### Computed static permittivity, birefringence and density of selected crystals of space group R32

Calculations with PBEsol in VASP supplied the static permittivity, birefringence and density shown below for 7 crystals of space group R32.

```
crystal,static relative permittivity,"birefringence, extraordinary less ordinary index",density (g/cm³)
KBe2BO3F2,5.7,-0.092,2.40
BaAl2B2O7,6.0,-0.087,3.03
ScInO3,16.4,-0.083,5.65
YAlO3,18.0,-0.081,4.81
CsBe2BO3F2,5.3,-0.066,3.37
MgSiO3,10.4,0.010,3.82
SiO2,3.6,0.018,2.06
```

The density is highest for ScInO3 and lowest for SiO2, the two values being 5.65 g/cm³ and 2.06 g/cm³. As a rule, though not without exceptions, the crystals whose static permittivity is higher also have the higher density. One exception is KBe2BO3F2: its static permittivity of 5.7 is higher than the 5.3 of CsBe2BO3F2, but its density, 2.40 g/cm³, is lower than that of CsBe2BO3F2, 3.37 g/cm³. The 3 crystals that contain boron have a mean density of 2.93 g/cm³, against 4.08 g/cm³ for the others.